## Crystals that contain titanium: mean nearest-neighbour distance, formation energy and density of states near the Fermi level

Below are mean nearest-neighbour distance, formation energy and density of states near the Fermi level of 9 crystals that contain titanium, calculated with PBEsol using VASP. Mean atomic mass comes straight from the formula, not from the calculations.

| crystal | structure | mean nearest-neighbour distance (Å) | formation energy (eV/atom) | mean atomic mass (u) | DOS within 0.2 eV of the Fermi level (states/eV per atom) |
|---|---|---|---|---|---|
| Ti3Nb2CN4 | R3m | 2.136 | -1.47 | 39.75 | 0.4 |
| TiNb4C2N3 | R3m | 2.172 | -1.11 | 48.55 | 0.4 |
| Ti3P2S3 | P-62m | 2.415 | -1.00 | 37.72 | 0.3 |
| TiNbAl3Ni3 | R3m | 2.464 | -0.45 | 49.72 | 0.3 |
| TiTaCo2Ru2 | Imm2 | 2.524 | -0.21 | 91.47 | 1.2 |
| Li2TiAl | Heusler | 2.659 | 0.09 | 22.18 | 0.6 |
| TiTaMo2 | Imm2 | 2.691 | -0.16 | 105.18 | 0.9 |
| TiTaAl6 | Cmmm | 2.696 | -0.37 | 48.84 | 0.3 |
| TiW4 | C2/m | 2.706 | -0.08 | 156.65 | 0.6 |

Crystals with a higher formation energy mostly have a larger mean nearest-neighbour distance too. One exception is Li2TiAl. Its formation energy is higher than that of TiTaAl6 (0.09 eV/atom vs -0.37 eV/atom), but its mean nearest-neighbour distance is smaller (2.659 Å vs 2.696 Å). At 0.09 eV/atom, the formation energy of Li2TiAl is the highest here. The formation energy of Ti3Nb2CN4, -1.47 eV/atom, is the lowest. Split the table: the 3 crystals that contain niobium average -1.01 eV/atom in formation energy, the others -0.29 eV/atom.